For 12 crystals that contain tin, the densities were calculated with PW91. The program used was SIESTA. The table below shows the results. The mean atomic mass follows from the chemical formula alone, so it is not a calculated result.

| crystal | structure | mean atomic mass (u) | density (g/cm³) |
|---|---|---|---|
| Cu2AuSn | P-6m2 | 110.69 | 10.1 |
| Ni2AuSn | P-6m2 | 108.27 | 10.6 |
| CuAg2Sn | Pmm2 | 99.50 | 9.2 |
| LiPd2Sn | Heusler | 84.62 | 8.7 |
| Ti5Sn3 | P6_3/mcm | 74.43 | 6.4 |
| ZnCu2SnSe2S2 | C2 | 66.66 | 5.0 |
| ZnCu2SnSe2S2 | P-4 | 66.66 | 5.0 |
| LaTaSn2O6 | R-3 | 65.33 | 7.0 |
| Ba2SrSn3O9 | P4/mmm | 57.49 | 6.5 |
| BaZr2SnO6 | Pmm2 | 53.45 | 5.9 |
| SnSiO4 | I4_1/a | 35.13 | 5.7 |
| Si3SnO8 | C2 | 27.58 | 3.1 |

The table shows a tendency for the density to increase with the mean atomic mass. Some crystals do not fit this tendency. The tendency does not hold for ZnCu2SnSe2S2 (C2) and Ba2SrSn3O9. For ZnCu2SnSe2S2 (C2), the mean atomic mass is 66.66 u and the density is 5.0 g/cm³. For Ba2SrSn3O9, they are 57.49 u and 6.5 g/cm³. So ZnCu2SnSe2S2 (C2) has the higher mean atomic mass but the lower density. Why is ZnCu2SnSe2S2 (C2) less dense than Ba2SrSn3O9? Its atoms take up more room, with a volume per atom of 22.263 Å³ compared with 14.640 Å³. Since density is the mean atomic mass divided by the volume per atom, this outweighs the heavier atoms of ZnCu2SnSe2S2 (C2). The mean density is 5.6 g/cm³ for the 5 crystals that contain oxygen and 7.9 g/cm³ for the crystals that do not.